Here are surface energy, mean nearest-neighbour distance, electron affinity and band gap of 15 films that contain phosphorus. Every number comes from an r2SCAN+D3(BJ) calculation in the unnamed plane-wave code.

```
crystal         crystal structure    film  surface energy (J/m²)  mean nearest-neighbour distance (Å)  electron affinity (eV)  band gap (eV)
Ca2PN3(001)                  Cmce  16.8 Å                  1.532                               1.8798                    1.26            3.0
GaAlP2(110)                 I-42d   5.8 Å                  1.191                               2.3287                    5.01            0.8
GaInP2(11-20)                P3m1   6.0 Å                  0.847                               2.3780                    4.38            1.4
Al2GaAsP2(010)               Imm2   5.9 Å                  1.139                               2.3571                    5.00            0.7
Ga3Sb2P(010)                 Imm2  18.7 Å                  0.701                               2.4507                    4.17            0.5
AlGa4P5(100)                 Imm2   7.8 Å                  1.100                               2.3253                    4.12            1.5
BeSnP2(110)                 I-42d   5.7 Å                  1.205                               2.2216                    5.15            0.4
In5AsP3N(010)                Imm2   8.2 Å                  0.815                               2.4181                    4.49            0.6
GaIn2AsP2(010)                 Cc  18.5 Å                  0.838                               2.4294                    4.03            1.3
LiZnP(110)           half-Heusler  14.2 Å                  0.918                               2.4195                    2.85            1.3
BaCdPF(100)                P4/nmm  13.1 Å                  0.885                               2.5933                    2.30            1.4
Al2SbP(11-20)                 R3m  14.4 Å                  0.765                               2.4239                    4.37            0.6
GaInAsP(11-20)                R3m  10.4 Å                  0.847                               2.4082                    4.08            1.2
ZnP2(100)                  Pna2_1  13.8 Å                  0.797                               2.2203                    3.51            1.7
AlGa2P3(100)                 Imm2  11.7 Å                  1.124                               2.3321                    4.22            1.5
```

As electron affinity goes up, band gap mostly goes down: entries with a larger electron affinity usually show a smaller band gap. GaAlP2(110) and Ga3Sb2P(010) do not fit the tendency. The electron affinity of GaAlP2(110) is larger (5.01 eV against 4.17 eV), while its band gap is larger (0.8 eV against 0.5 eV). Another case of this kind concerns AlGa4P5(100) and LiZnP(110). Of the two, AlGa4P5(100) has the larger electron affinity, 4.12 eV as opposed to 2.85 eV, whereas its band gap is larger: 1.5 eV against 1.3 eV for LiZnP(110). Of all entries, BeSnP2(110) has the largest electron affinity, at 5.15 eV. Ca2PN3(001) has the smallest, at 1.26 eV.